**Calculated longitudinal speed of sound, elastic constant C12 and Poisson's ratio for crystals of space group P6_3/mmc that contain germanium**

Below are calculated longitudinal speed of sound, elastic constant C12 and Poisson's ratio for 7 crystals of space group P6_3/mmc that contain germanium. Method: MACE-MPA-0, program: MACE.

```
crystal  longitudinal speed of sound (km/s)  C12 (GPa)  Poisson's ratio
Ru3Ge                                  5.63     233.34             0.40
LaMoGe3                                4.92      69.70             0.30
VCoGe                                  5.63     210.87             0.36
Cr2AlGe                                4.46      80.69             0.35
Ge                                     5.22      49.76             0.25
W2GeC                                  4.82     151.84             0.34
Ti2InGe                                4.68      81.70             0.37
```

Of all the crystals here, Ge has the lowest elastic constant C12, 49.76 GPa, and Ru3Ge the highest, 233.34 GPa. Poisson's ratio and elastic constant C12 tend to move together here. The crystals with a higher Poisson's ratio mostly show a higher elastic constant C12. Cr2AlGe and W2GeC go against this. Cr2AlGe has the higher Poisson's ratio of the two (0.35 against 0.34), yet its elastic constant C12 is lower: 80.69 GPa against 151.84 GPa.